### Data set of volume per atom and longitudinal speed of sound for crystals of four elements

The volume per atom and longitudinal speed of sound given here for 10 crystals of four elements were obtained by calculation, using MACE-MPA-0 as implemented in MACE. The column with the mean atomic mass is derived from the formula of each crystal rather than calculated.

| crystal | volume per atom (Å³) | mean atomic mass (u) | longitudinal speed of sound (km/s) |
|---|---|---|---|
| Ga3InB4O12 (R32) | 9.8 | 28.0 | 7.45 |
| AlGa2Cu3O6 (C2/m) | 11.1 | 37.8 | 6.26 |
| TiCrAlC (P3m1) | 12.4 | 34.7 | 8.23 |
| Mg2SiSnN4 (Pc) | 12.6 | 31.4 | 7.51 |
| LaY2ScO6 (R3) | 14.6 | 45.8 | 6.34 |
| Al2Ag2SO3 (C2) | 15.0 | 43.7 | 4.72 |
| CaHfPd4P4 (C2/m) | 16.3 | 76.8 | 4.16 |
| Al8In2As5P5 (Cm) | 23.0 | 48.7 | 6.10 |
| Zr2Hf2SeS7 (Cm) | 24.2 | 70.2 | 3.77 |
| Mg2In2HgSn (Pm) | 24.6 | 99.6 | 2.62 |

Looking at the mean atomic mass and the longitudinal speed of sound side by side, one tends to fall as the other rises. Not every pair follows the trend. TiCrAlC, whose mean atomic mass is higher than that of Ga3InB4O12 (34.7 u versus 28.0 u), has a longitudinal speed of sound of 8.23 km/s, which is higher than the 7.45 km/s found for Ga3InB4O12. TiCrAlC has the highest longitudinal speed of sound in this set, 8.23 km/s, while Mg2In2HgSn has the lowest, 2.62 km/s.